The table below lists the change in volume per atom and distance to the site's neighbours of 19 point defects in crystals that contain aluminium, calculated at the PET-MAD-S 1.6 level with UPET.

| crystal | crystal structure | defect | change in volume (%) | mean distance to neighbours (Å) |
|---|---|---|---|---|
| Al | I4/mmm | 3.12% Ir | -1.657 | 2.7515 |
| AlGaSbP | R3m | Ge-doped, cell of 32 atoms | -1.385 | 2.4100 |
| V2AlC | P6_3/mmc | Si-doped, cell of 32 atoms | -0.737 | 2.7793 |
| AlGa2In2Sb5 | Cm | Hg-doped, cell of 30 atoms | -0.367 | 2.7847 |
| Al6Re | Cmcm | Zn-doped, cell of 28 atoms | -0.248 | 2.7917 |
| Zr3Ta3Al2C4 | P-3m1 | 8.33% N | -0.198 | 2.2675 |
| AlGa3Sb4 | R3m | 8.33% Si | -0.167 | 2.6391 |
| ZrAl3 | I4/mmm | Ge-doped, cell of 32 atoms | -0.123 | 2.9418 |
| Al2PN | R3m | Ga-doped, cell of 52 atoms | 0.050 | 1.9733 |
| Al2Ga2PN3 | P3m1 | S-doped, cell of 32 atoms | 0.124 | 2.2986 |
| Al3As2P | Imm2 | Ge-doped, cell of 30 atoms | 0.425 | 2.4048 |
| AlGa3In2Sb6 | Cm | Te-doped, cell of 24 atoms | 0.966 | 2.8435 |
| TiAl | P4/mmm | In-doped, cell of 32 atoms | 1.069 | 2.8844 |
| NbAl10W | P312 | Zr-doped, cell of 48 atoms | 1.109 | 2.8819 |
| Al5Mo3 | Pmmm | 16.7% Nb | 1.248 | 2.8202 |
| MgZnAl4O8 | F-43m | F-doped, cell of 28 atoms | 1.274 | 2.0538 |
| Al4CuRh | I422 | Cd-doped, cell of 24 atoms | 1.753 | 3.0360 |
| ZrAlMoN3 | I4mm | 6.67% S | 3.667 | 2.4167 |
| Al6Cu2Ru | Cmmm | 8.33% Pb | 3.729 | 2.6603 |

For change in volume per atom, the extremes are Al6Cu2Ru with 8.33% Pb at 3.729 % and Al with 3.12% Ir at -1.657 %, the former being the largest and the latter the smallest in the table. For this set of crystals, knowing the change in volume per atom gives little guide to the distance to the site's neighbours.